Calculated minimum direct gap and formation energy of crystals of space group Cm that contain oxygen

Calculations with PBE in Quantum ESPRESSO 7.5 supply the minimum direct gap and formation energy of the 6 crystals of space group Cm that contain oxygen shown below.

| crystal | minimum direct gap (eV) | formation energy (eV/atom) |
|---|---|---|
| La3YO6 | 3.96 | -3.40 |
| YAlO3 | 3.61 | -3.08 |
| ScAlIn2O6 | 2.17 | -2.28 |
| HfIn2GeO7 | 2.44 | -2.07 |
| GeSn3O8 | 0.95 | -1.40 |
| ZnCdSn4O6 | 1.40 | -1.17 |

In general, a higher formation energy is accompanied by a smaller minimum direct gap, though the relation is not strict. The tendency does not hold for HfIn2GeO7 and ScAlIn2O6. With a formation energy of -2.07 eV/atom, HfIn2GeO7 lies above ScAlIn2O6 at -2.28 eV/atom, yet the minimum direct gap of HfIn2GeO7 is larger, with 2.44 eV against 2.17 eV. Of the crystals in the table, ZnCdSn4O6 has the highest formation energy, at -1.17 eV/atom, and La3YO6 the lowest, at -3.40 eV/atom.